## Density of states near the Fermi level, Fermi velocity and lattice parameter a of crystals with the Heusler structure

The values in this table were calculated, not taken from elsewhere: density of states near the Fermi level, Fermi velocity and lattice parameter a for 10 crystals with the Heusler structure, from PBE runs in GPAW.

```
crystal  DOS within 0.2 eV of the Fermi level (states/eV per atom)  mean Fermi velocity (×10⁵ m/s)  a (Å)
Mg2ZnAg                                                      0.284                           12.46  6.630
Mg2ZnPd                                                      0.307                           11.10  6.457
LiCdPd2                                                      0.200                            9.75  6.338
BePt2Si                                                      0.447                            7.28  5.944
MgNi2Sn                                                      0.514                            6.39  6.172
Al2CoAg                                                      0.588                            5.17  6.078
ScInNi2                                                      0.630                            4.88  6.272
MnNi2Sb                                                      0.577                            4.39  6.057
AlNi2W                                                       0.667                            3.80  5.913
Mn2FeCo                                                      0.902                            2.78  5.677
```

- There was a general tendency for a higher Fermi velocity to go with a larger lattice parameter a.
- BePt2Si and ScInNi2 did not fit this. The Fermi velocity of BePt2Si was higher (7.28 ×10⁵ m/s against 4.88 ×10⁵ m/s), but its lattice parameter a was smaller, 5.944 Å against 6.272 Å.
- Mg2ZnAg had the largest lattice parameter a in the table (6.630 Å), and Mn2FeCo had the smallest lattice parameter a (5.677 Å).
- The 3 crystals that contain magnesium had a mean lattice parameter a of 6.420 Å, against 6.040 Å for the rest.